This table contains band gaps of 20 crystals of three elements. The values come from G0W0@PBE calculations run in VASP 6.6.1. Prior to these calculations, all structures had been relaxed with PBE+D3(BJ). The column for mean atomic mass is computed from the formula alone.

```
crystal,band gap (eV),mean atomic mass (u)
Li2MgO2 (P-3m1),7.7,14
AsH4F (Cmc2_1),8.5,16
Al2InN3 (P-3m1),2.6,35
Al2SeS (P3m1),2.2,41
MgSnO2 (I4mm),3.1,44
ZrSnO4 (P-3m1),3.6,46
SiAsCl (Ima2),2.0,46
SnNCl (P3m1),1.7,56
GaSBr (Pmmn),2.4,61
Ga2SeS (P-3m1),2.1,63
Ga2SeS (P2_1/m),1.8,63
PtSnS4 (P2/m),1.4,74
PtSnS4 (C2/m),1.4,74
W3MoS8 (Pmm2),1.2,75
SnSeS (P1),1.3,77
In2SeS (P6_3mc),1.2,85
GaInSe2 (Pm),1.1,86
W3MoSe8 (Pmm2),1.1,107
Mo2Te3Se (P3m1),0.8,109
WTeSe (R3m),1.0,130
```

- Crystals with a higher mean atomic mass tend to have a smaller band gap.
- The tendency does not hold for ZrSnO4 compared with Al2SeS. With mean atomic mass values of 46 u and 41 u, their band gaps are 3.6 eV and 2.2 eV, so the band gap of ZrSnO4 is larger.
- A second exception is GaSBr against SiAsCl: the mean atomic mass of GaSBr is higher (61 u against 46 u), yet its band gap is larger (2.4 eV against 2.0 eV).
- Mean band gap: 4.8 eV for the 3 crystals that contain oxygen, 2.0 eV for the remaining ones.